The table below lists the density of states near the Fermi level, outward shift of the neighbours, defect formation energy and maximum shift of a host atom of 10 point defects in crystals that contain sulfur, which I calculated with r2SCAN+D3(BJ) in the unnamed code.

```
crystal,crystal structure,defect,DOS within 0.4 eV of the Fermi level (states/eV per atom),mean outward shift of neighbours (Å),defect formation energy (eV),max. shift of a host atom (Å)
PtTeS,P-3m1,"Pt vacancy (next to 6 Te), cell of 23 atoms",0.235,-0.1,1.7,0.705
Zr5S8,R-3m,"Zr vacancy (site 2 of 3), cell of 25 atoms",0.242,0.0,2.8,0.074
Nb2Sn2SeS7,P3m1,"S-on-Sn antisite (site 2 of 2), cell of 36 atoms",0.329,-0.1,3.0,0.114
ReMo3TeS7,P3m1,"S vacancy (site 6 of 7), cell of 35 atoms",0.243,0.0,3.3,0.082
Zr3PtTe4S4,Pm,"Pt-on-Zr antisite (site 1 of 3), cell of 24 atoms",0.173,0.0,3.7,0.391
Hf2Te3S,C2/m,"S vacancy, cell of 35 atoms",0.301,0.4,4.2,0.481
TiTaMo2S8,Pmm2,"S-on-Mo antisite (site 1 of 2), cell of 24 atoms",0.428,0.1,4.5,0.212
TaWSeS3,P3m1,"S-on-Ta antisite (next to 6 S), cell of 36 atoms",0.261,0.1,5.9,0.264
TiNbS4,P-6m2,"Nb vacancy, cell of 23 atoms",0.433,0.1,6.2,0.088
NbW3S8,Pmm2,"W vacancy (site 2 of 3), cell of 23 atoms",0.510,0.0,6.6,0.113
```

The density of states near the Fermi level ranges from 0.173 states/eV per atom for the Pt-on-Zr antisite in Zr3PtTe4S4 to 0.510 states/eV per atom for the W vacancy in NbW3S8. On the whole, the density of states near the Fermi level is higher where the defect formation energy is higher. I note the Pt-on-Zr antisite in Zr3PtTe4S4 against the Zr vacancy in Zr5S8 as an exception: the defect formation energy is 3.7 eV vs. 2.8 eV, so the defect formation energy of the Pt-on-Zr antisite in Zr3PtTe4S4 is higher, while its density of states near the Fermi level, 0.173 states/eV per atom, is lower than the 0.242 states/eV per atom I get for the Zr vacancy in Zr5S8. Among the entries, 3 crystals contain niobium. Their mean density of states near the Fermi level is 0.424 states/eV per atom, while the others average 0.269 states/eV per atom. For these energies the defects are neutral, and atoms are added or removed by exchange with the pure elements.